Calculated values of formation energy and mean nearest-neighbour distance for 13 crystals of space group Cm follow. Method: r2SCAN. Program: VASP. Unlike the other columns, the mean atomic mass comes from the formula alone.

<table>
<tr><th>crystal</th><th>mean atomic mass (u)</th><th>formation energy (eV/atom)</th><th>mean nearest-neighbour distance (Å)</th></tr>
<tr><td>Ti3CrAlN5</td><td>29</td><td>−1.5879</td><td>2.042</td></tr>
<tr><td>YScB4N6</td><td>22</td><td>−1.3283</td><td>1.680</td></tr>
<tr><td>Zn4TeSe2S</td><td>72</td><td>−0.7842</td><td>2.420</td></tr>
<tr><td>Cd4TeSe2S</td><td>96</td><td>−0.6923</td><td>2.629</td></tr>
<tr><td>Zn3HgTe2Se2</td><td>101</td><td>−0.5330</td><td>2.563</td></tr>
<tr><td>GaAlAs2</td><td>62</td><td>−0.5326</td><td>2.454</td></tr>
<tr><td>AlGa3InAsP4</td><td>55</td><td>−0.5086</td><td>2.388</td></tr>
<tr><td>Ni7PdSi8</td><td>46</td><td>−0.4636</td><td>2.282</td></tr>
<tr><td>ZnCd2Hg3Te3S3</td><td>114</td><td>−0.3856</td><td>2.543</td></tr>
<tr><td>GaIn4BN6</td><td>52</td><td>−0.2772</td><td>1.870</td></tr>
<tr><td>AlSbAsP</td><td>64</td><td>−0.1380</td><td>2.462</td></tr>
<tr><td>Si3Ge5</td><td>56</td><td>0.0865</td><td>2.398</td></tr>
<tr><td>Si3Ge5SnPb</td><td>77</td><td>0.1055</td><td>2.455</td></tr>
</table>

Where the mean atomic mass is higher, the mean nearest-neighbour distance is mostly larger as well. Against this, ZnCd2Hg3Te3S3 has a higher mean atomic mass than Cd4TeSe2S (114 u against 96 u) but a smaller mean nearest-neighbour distance (2.543 Å against 2.629 Å). The largest mean nearest-neighbour distance belongs to Cd4TeSe2S (2.629 Å), the smallest mean nearest-neighbour distance to YScB4N6 (1.680 Å).